**Results for crystals that contain rubidium: effective electron mass and band gap**

For 6 crystals that contain rubidium, the table gives the effective electron mass and band gap as we calculate them with AM05, using VASP 6.6.1. Before these calculations, r2SCAN relaxes all crystal structures.

```
crystal    structure  electron mass (mₑ)  band gap (eV)
Rb2KAlF6       Fm-3m                 0.5           6.82
Rb2KScF6       Fm-3m                 0.5           6.69
Rb2KInF6       Fm-3m                 0.6           5.53
RbKNb2O6         R3m                 0.9           2.45
Rb3W2Cl9    P6_3/mmc                 6.3           1.25
Rb3Mo2Cl9   P6_3/mmc                 2.3           0.55
```

The band gap ranges from 0.55 eV for Rb3Mo2Cl9 to 6.82 eV for Rb2KAlF6. In most cases, a larger band gap goes with a smaller effective electron mass. Rb3W2Cl9 and Rb3Mo2Cl9 go against this tendency: Rb3W2Cl9 has the larger band gap (1.25 eV against 0.55 eV), yet its effective electron mass is larger, 6.3 mₑ against 2.3 mₑ. Band gaps from AM05 are usually smaller than measured ones.